# Boron interstitials and their maximum shift of a host atom and defect formation energy

This table contains 14 boron interstitials. Their maximum shift of a host atom and defect formation energy were computed with PBEsol in Quantum ESPRESSO.

```
crystal  crystal structure                                                                      defect  max. shift of a host atom (Å)  defect formation energy (eV)
MnS                   R-3m                                            B interstitial, cell of 29 atoms                           1.54                         2.244
CaB6                 Pm-3m                                            B interstitial, cell of 57 atoms                           0.79                         3.293
ZrTiN2                R-3m                                            B interstitial, cell of 29 atoms                           0.51                         3.771
Ti4NbN5               C2/m                                            B interstitial, cell of 31 atoms                           0.48                         4.284
ZrN              NiAs type                                            B interstitial, cell of 37 atoms                           0.40                         4.580
Nb2CN                P-3m1                                            B interstitial, cell of 49 atoms                           0.40                         2.346
MnB2                P6/mmm                                            B interstitial, cell of 25 atoms                           0.40                         4.005
VIr                 P4/mmm  B interstitial, +0.75% biaxial strain in the (001) plane, cell of 33 atoms                           0.36                         0.122
VO2               P4_2/mnm                                            B interstitial, cell of 25 atoms                           0.32                        -1.857
LaBN2                  P-1                                            B interstitial, cell of 25 atoms                           0.28                         3.470
RuB2                  Pmmn                                            B interstitial, cell of 25 atoms                           0.14                         2.822
Zr3N2                 R-3c                                            B interstitial, cell of 31 atoms                           0.12                        -0.520
V2N                  P-31m                                            B interstitial, cell of 28 atoms                           0.11                         1.190
NbN                WC type                                            B interstitial, cell of 37 atoms                           0.08                         4.236
```

The defect formation energy and the maximum shift of a host atom vary largely independently of each other in the table. The maximum shift of a host atom ranges from 0.08 Å for the B interstitial in NbN to 1.54 Å for the B interstitial in MnS. The energies listed are for neutral defects, the atoms being exchanged with the pure elements.